# Calculated defect formation energy, outward shift of the neighbours and maximum shift of a host atom of point defects in crystals that contain nitrogen

Each of the 7 point defects in crystals that contain nitrogen below is given with its defect formation energy, outward shift of the neighbours and maximum shift of a host atom. These were calculated with PBEsol in Quantum ESPRESSO.

```
crystal  crystal structure                                                                  defect  defect formation energy (eV)  mean outward shift of neighbours (Å)  max. shift of a host atom (Å)
ZrTi2N3             I4/mmm                                            Zr vacancy, cell of 29 atoms                         3.673                                   0.1                           0.13
ZrNbCN              P4/mmm                                             C vacancy, cell of 31 atoms                         0.243                                   0.1                           0.13
NbW2CN2              P-6m2                                             W vacancy, cell of 23 atoms                         3.082                                   0.1                           0.11
NbVCN                 P3m1  Nb vacancy, −1.5% biaxial strain in the (0001) plane, cell of 35 atoms                         3.361                                   0.0                           0.07
Ti2CN                 R-3m                                            Ti vacancy, cell of 27 atoms                         6.174                                   0.1                           0.09
AlBN2                 P3m1                                      B-on-Al antisite, cell of 36 atoms                        -0.043                                  -0.2                           0.20
Al3InN4               P3m1                               N vacancy (site 1 of 4), cell of 31 atoms                         5.358                                   0.0                           0.07
```

Most pairs of crystals follow one pattern. The one with the higher defect formation energy has the smaller maximum shift of a host atom. An exception is the Zr vacancy in ZrTi2N3. It has a higher defect formation energy than the W vacancy in NbW2CN2 (3.673 eV and 3.082 eV), yet a larger maximum shift of a host atom (0.13 Å and 0.11 Å).